Calculated density of states near the Fermi level, work function and maximum atomic spin moment for films that contain antimony

The table lists the density of states near the Fermi level, work function and maximum atomic spin moment of 8 films that contain antimony, all calculated with r2SCAN in the unnamed code. The crystal structures had been relaxed beforehand with a different method, PBE.

| crystal | crystal structure | film | DOS within 0.2 eV of the Fermi level (states/eV per atom) | work function (eV) | max. spin moment of an atom (μB) |
|---|---|---|---|---|---|
| FeSb2(001) | – | 8 Å, Fe at the surface | 0.46 | 4.39 | 2.78 |
| CrSb(10-10) | NiAs type | 10.4 Å | 0.34 | 5.09 | 3.34 |
| CrSb2(101) | I4/mcm | 6.5 Å | 0.52 | 4.61 | 3.46 |
| Mn2AlSb(100) | – | 10 Å, Sb at the surface | 0.60 | 4.29 | 3.67 |
| Mn4Al2SbAs(100) | – | 10 Å, As at the surface | 0.60 | 4.17 | 3.72 |
| Mn4Al2PbSb(100) | – | 10 Å, Pb at the surface | 0.60 | 4.20 | 3.72 |
| Mn4Al2BiSb(100) | – | 10 Å, Bi at the surface | 0.62 | 4.05 | 3.73 |
| CaEuSb4(010) | – | 9 Å, Eu at the surface | 0.56 | 3.70 | 6.82 |

The maximum atomic spin moment ranges from 2.78 μB for FeSb2(001) up to 6.82 μB for CaEuSb4(010). On the whole, the work function is smaller where the maximum atomic spin moment is larger, although the rule is not strict. CrSb(10-10) and FeSb2(001) provide a counterexample. The maximum atomic spin moment of CrSb(10-10) is larger (3.34 μB against 2.78 μB), but the work function of CrSb(10-10) is larger (5.09 eV against 4.39 eV).